Films that contain magnesium: ionisation energy, mean nearest-neighbour distance, surface energy and minimum direct gap

These are calculated values, not measured ones: ionisation energy, mean nearest-neighbour distance, surface energy and minimum direct gap for 9 films that contain magnesium, computed with PBE using VASP.

```
crystal          crystal structure    film  ionisation energy (eV)  mean nearest-neighbour distance (Å)  surface energy (J/m²)  minimum direct gap (eV)
Mg2Ge(111)            antifluorite  14.8 Å                   3.275                                 2.75                  0.567                     0.74
Mg2AsI(11-20)                  R3m  11.2 Å                   4.933                                 2.61                  0.294                     1.26
MgZn4Te4Se(100)               Imm2   4.4 Å                   5.462                                 2.56                  0.201                     1.89
MgHgS2(11-20)                  R3m   4.1 Å                   6.132                                 2.40                  0.236                     2.61
MgZnO2(100)                   C2/m   6.4 Å                   5.189                                 2.12                  0.737                     2.16
Mg3ZnO4(010)                  C2/m   6.0 Å                   4.837                                 2.01                  1.857                     1.47
MgHf2O5(001)                  Cmcm   5.2 Å                   5.488                                 1.94                  1.667                     3.62
Mg5ZnO6(10-10)                P31m   5.0 Å                   5.268                                 1.93                  1.358                     2.45
MgNb2O6(100)               P-42_1m   7.1 Å                   7.777                                 1.89                  0.828                     2.94
```

The ionisation energy ranges from 3.275 eV for Mg2Ge(111) up to 7.777 eV for MgNb2O6(100). There is a tendency for the ionisation energy to be higher where the minimum direct gap is larger. MgZnO2(100) has a larger minimum direct gap than MgZn4Te4Se(100) (2.16 eV vs. 1.89 eV), yet the ionisation energy of MgZnO2(100) is lower: 5.189 eV vs. 5.462 eV.